LDA calculations in CP2K 2026.2 give the density of states near the Fermi level and mean nearest-neighbour distance of the 17 crystals that contain indium listed here.

| crystal | DOS within 0.2 eV of the Fermi level (states/eV per atom) | mean nearest-neighbour distance (Å) |
|---|---|---|
| MgIn (P4/mmm) | 0.383 | 3.13 |
| InBi (P4/nmm) | 0.270 | 3.07 |
| GaIn2Bi3 (I-4m2) | 0.098 | 2.80 |
| YInCu2 (Heusler) | 0.330 | 2.80 |
| In3Sb2P (I4/mmm) | 0.562 | 2.79 |
| In3SbTe3Se3 (Pm) | 0.189 | 2.78 |
| InSe (zinc blende) | 0.588 | 2.77 |
| GaInPI (P4mm) | 0.398 | 2.76 |
| In2PTe (Imma) | 0.200 | 2.75 |
| InSbSe3 (R3m) | 0.416 | 2.75 |
| YInP2 (P4/mmm) | 0.364 | 2.74 |
| Al3InSb4 (Pmm2) | 0.609 | 2.70 |
| In4Te3S3 (C2/m) | 0.178 | 2.66 |
| In2Ni3Bi2 (C2/m) | 0.517 | 2.63 |
| Ga3InBBi5 (R3m) | 0.126 | 2.62 |
| InNi2Sb (P2_1) | 0.488 | 2.50 |
| AlIn2SbN2 (I-4m2) | 0.310 | 2.19 |

At 0.609 states/eV per atom, the density of states near the Fermi level of Al3InSb4 is the highest in the table. At 0.098 states/eV per atom, that of GaIn2Bi3 is the lowest. The mean nearest-neighbour distance does not follow the density of states near the Fermi level in any clear way here. For the 3 crystals that contain tellurium, the mean density of states near the Fermi level is 0.189 states/eV per atom. For the rest it is 0.390 states/eV per atom.